# Table of ionisation energy, band gap and electron affinity for films with (110) faces

For 14 films with (110) faces, the ionisation energy, band gap and electron affinity were calculated with LDA using CP2K, and the results are given below. A prior relaxation with PBEsol provided the crystal structures for these calculations.

```
crystal       crystal structure             film  ionisation energy (eV)  band gap (eV)  electron affinity (eV)
MgSiP2(110)               I-42d            4.1 Å                     5.9          1.168                    4.73
InCuTe2(110)              I-42d            6.5 Å                     5.0          0.260                    4.72
InAlN2(110)               I-42d            5.0 Å                     5.3          0.669                    4.66
GaP(110)            zinc blende            9.6 Å                     5.4          0.848                    4.59
GaN(110)            zinc blende            9.5 Å                     6.1          1.554                    4.56
Pb2TeSe(110)             Pmc2_1            9.6 Å                     4.8          0.359                    4.41
ZrGeTe4(110)             Cmc2_1            3.8 Å                     5.1          1.028                    4.12
ZnS(110)            zinc blende           15.1 Å                     6.0          2.182                    3.87
Ge(110)                    Ia-3  7.4 Å, H-capped                     4.2          0.592                    3.58
Pb3SeS2(110)             I4/mmm            6.0 Å                     4.6          1.279                    3.36
SiGe(110)           zinc blende  3.9 Å, H-capped                     4.9          2.199                    2.67
NaC(110)               I4_1/acd           11.9 Å                     5.1          3.182                    1.95
LaSO(110)                  Cmce            8.0 Å                     3.7          1.806                    1.90
YAl2N3(110)              Cmc2_1           15.0 Å                     4.0          2.174                    1.87
```

Of all entries, NaC(110) has the largest band gap, 3.182 eV, and InCuTe2(110) the smallest, 0.260 eV. Crystals with a larger band gap mostly have a smaller electron affinity, though not without exception. The tendency does not hold for MgSiP2(110) and Pb2TeSe(110). With 1.168 eV against 0.359 eV, MgSiP2(110) leads in band gap, while its electron affinity of 4.73 eV is larger than the 4.41 eV of Pb2TeSe(110). Another counterexample is found in GaN(110) and Ge(110). With 1.554 eV, GaN(110) has a larger band gap than Ge(110) with 0.592 eV, while its electron affinity (4.56 eV) is larger than that of Ge(110) (3.58 eV). In band gap, ZnS(110) and SiGe(110) are close, at 2.182 eV and 2.199 eV, yet in electron affinity they are well apart, at 3.87 eV and 2.67 eV. For the 3 crystals that contain tellurium, the mean band gap comes to 0.549 eV. The remaining crystals average 1.605 eV.